## Surface energy, work function and mean nearest-neighbour distance in a set of films that contain lanthanum

Using Quantum ESPRESSO at the PBE level, I obtained the surface energy, work function and mean nearest-neighbour distance for 12 films that contain lanthanum, as tabulated below.

| crystal | crystal structure | film | surface energy (J/m²) | work function (eV) | mean nearest-neighbour distance (Å) |
|---|---|---|---|---|---|
| BaLaBi(010) | Imm2 | 7.8 Å | 0.44 | 2.7 | 3.48 |
| SrLaBi(100) | I4/mmm | 7.3 Å | 0.63 | 2.8 | 3.40 |
| LaIn3(111) | Cu3Au type | 13.9 Å | 0.68 | 3.6 | 3.31 |
| La3ScIn2(10-10) | P-3m1 | 19.2 Å | 0.84 | 3.2 | 3.26 |
| LaTe(001) | rock salt | 13.0 Å | 0.36 | 2.9 | 3.21 |
| LaAs(001) | rock salt | 15.5 Å | 0.56 | 3.7 | 3.05 |
| LaScSi(100) | I4/mmm | 4.3 Å | 0.99 | 2.8 | 2.80 |
| LaY3P4(100) | I4/mmm | 5.8 Å | 0.65 | 3.7 | 2.78 |
| LaZn2InAs(100) | P4/nmm | 9.4 Å | 0.60 | 4.0 | 2.76 |
| LaAl3Au(100) | I4mm | 6.6 Å | 1.21 | 3.9 | 2.72 |
| LaAu2Si2(100) | I4/mmm | 8.8 Å | 1.09 | 4.0 | 2.63 |
| LaPd2Si2(100) | I4/mmm | 6.5 Å | 1.34 | 3.9 | 2.58 |

Of all entries, BaLaBi(010) has the largest mean nearest-neighbour distance (3.48 Å) and LaPd2Si2(100) the smallest (2.58 Å). I observe a tendency for the mean nearest-neighbour distance to decrease as the work function increases, with some exceptions. An exception is found for LaIn3(111) and LaScSi(100): the work function of LaIn3(111) is larger (3.6 eV against 2.8 eV), yet its mean nearest-neighbour distance is larger (3.31 Å against 2.80 Å).